Crystals of space group P3m1 that contain arsenic: density, band gap and lattice parameter a

Calculations with RPBE in GPAW 26.7.0 were carried out for 10 crystals of space group P3m1 that contain arsenic. The table gives the resulting density, band gap and lattice parameter a. Unlike the other columns, the mean atomic mass is not obtained from the calculations but from the composition.

<table>
<tr><th>crystal</th><th>density (g/cm³)</th><th>band gap (eV)</th><th>mean atomic mass (u)</th><th>a (Å)</th></tr>
<tr><td>In2SbAs</td><td>5.23</td><td>0.0</td><td>107</td><td>4.56</td></tr>
<tr><td>Ga2SbAs</td><td>5.02</td><td>0.0</td><td>84</td><td>4.27</td></tr>
<tr><td>GaInAs2</td><td>5.04</td><td>0.0</td><td>84</td><td>4.26</td></tr>
<tr><td>TiInAs2</td><td>4.64</td><td>0.0</td><td>78</td><td>4.28</td></tr>
<tr><td>InBAs2</td><td>5.28</td><td>0.0</td><td>69</td><td>3.87</td></tr>
<tr><td>Al2InAs3</td><td>4.18</td><td>0.6</td><td>66</td><td>4.19</td></tr>
<tr><td>Al2SbAs</td><td>3.80</td><td>0.3</td><td>63</td><td>4.25</td></tr>
<tr><td>AlInAsP</td><td>4.03</td><td>1.0</td><td>62</td><td>4.16</td></tr>
<tr><td>Al5InAs6</td><td>3.86</td><td>0.9</td><td>58</td><td>4.14</td></tr>
<tr><td>Al2GaAs3</td><td>3.97</td><td>0.9</td><td>58</td><td>4.10</td></tr>
</table>

There is a general tendency for the lattice parameter a to be larger in crystals whose mean atomic mass is higher. InBAs2 and AlInAsP run against this tendency. InBAs2 has the higher mean atomic mass of the two (69 u against 62 u), yet its lattice parameter a is smaller (3.87 Å against 4.16 Å).

For Al2SbAs 4.25 Å, Ga2SbAs 4.27 Å, In2SbAs 4.56 Å, which differ only by one element taken down its group, the lattice parameter a rises from each member to the next. For the 3 entries that contain antimony, the lattice parameter a averages 4.36 Å. The remaining entries average 4.14 Å.